# Lattice parameter c, mean nearest-neighbour distance and Young's modulus of crystals of the NiAs type

For 6 crystals of the NiAs type, the lattice parameter c, mean nearest-neighbour distance and Young's modulus were calculated with r2SCAN in VASP, and the results are collected below.

| crystal | c (Å) | mean nearest-neighbour distance (Å) | Young's modulus (GPa) |
|---|---|---|---|
| PdGe | 5.72 | 2.5656 | 80.95 |
| PdSi | 5.51 | 2.5030 | 92.36 |
| MgS | 6.13 | 2.6010 | 123.07 |
| NbSe | 6.99 | 2.6411 | 209.09 |
| HfSe | 7.43 | 2.7215 | 217.46 |
| WN | 5.78 | 2.1824 | 628.17 |

On the whole, the lattice parameter c is larger where the mean nearest-neighbour distance is larger, although the rule is not strict. PdGe and WN provide a counterexample. The mean nearest-neighbour distance of PdGe is larger (2.5656 Å against 2.1824 Å), but the lattice parameter c of PdGe is smaller (5.72 Å against 5.78 Å). Among these crystals, WN has the smallest mean nearest-neighbour distance, 2.1824 Å, and HfSe the largest, 2.7215 Å.